Using RPBE as implemented in SIESTA, we computed the net spin moment per atom, density of states near the Fermi level and degree of spin polarisation near the Fermi level of 7 crystals of three elements. The table below summarizes these values. The crystal structures used here had been relaxed beforehand with a different method, PBE. The mean atomic mass listed here is fixed by the formula and is therefore not an outcome of the calculations.

```
crystal  structure  net moment per atom (μB)  DOS within 0.2 eV of the Fermi level (states/eV per atom)  mean atomic mass (u)  degree of spin polarisation (%)
TaCoMo        P3m1                     0.700                                                      1.025                111.94                                3
Cr2AsP       P-6m2                     1.177                                                      0.592                 52.47                               26
MnCrO3         R-3                     0.200                                                      0.555                 30.99                               92
FeCoP         Amm2                     0.703                                                      0.514                 48.58                               71
YMnAs2      P4/nmm                     0.491                                                      0.456                 73.42                                3
SrRuO3      I4/mcm                     0.384                                                      0.415                 47.34                               38
SrRuO3        Imma                     0.381                                                      0.388                 47.34                               53
```

There is a broad tendency for the net spin moment per atom to be larger in crystals whose mean atomic mass is higher. An exception is TaCoMo: its mean atomic mass is higher than that of Cr2AsP (111.94 u against 52.47 u), yet its net spin moment per atom is smaller (0.700 μB against 1.177 μB). Of the entries, 3 crystals contain oxygen, and their mean net spin moment per atom is 0.322 μB, whereas the remaining crystals average 0.768 μB. The largest net spin moment per atom in the table belongs to Cr2AsP (1.177 μB), and the smallest belongs to MnCrO3 (0.200 μB).